**Reading a table of crystals of space group R-3c: minimum direct gap, lattice parameter c and mean nearest-neighbour distance**

Here 6 crystals of space group R-3c are set out with their minimum direct gap, lattice parameter c and mean nearest-neighbour distance. None of these figures is measured: each was computed with rSCAN in VASP 6.6.1.

\begin{tabular}{lrrr}
\hline
crystal & minimum direct gap (eV) & c (Å) & mean nearest-neighbour distance (Å) \\
\hline
CaCO3 & 5.8 & 16.8610 & 1.5012 \\
CaGeO3 & 3.4 & 16.0847 & 1.8429 \\
MgCO3 & 6.3 & 14.8448 & 1.4472 \\
Al2O3 & 7.2 & 12.9643 & 1.8527 \\
CdGeO3 & 1.8 & 12.9201 & 1.9724 \\
CdSiO3 & 3.3 & 12.4116 & 1.8984 \\
\hline
\end{tabular}

The lattice parameter c and the mean nearest-neighbour distance broadly move in opposite directions: the crystals with a larger lattice parameter c are, for the most part, those with a smaller mean nearest-neighbour distance. Compare CaCO3 with MgCO3: CaCO3 has the larger lattice parameter c, 16.8610 Å as against 14.8448 Å, and yet its mean nearest-neighbour distance (1.5012 Å) is larger than that of MgCO3 (1.4472 Å). No crystal in the table exceeds the mean nearest-neighbour distance of CdGeO3, which is 1.9724 Å, and none falls below that of MgCO3, which is 1.4472 Å.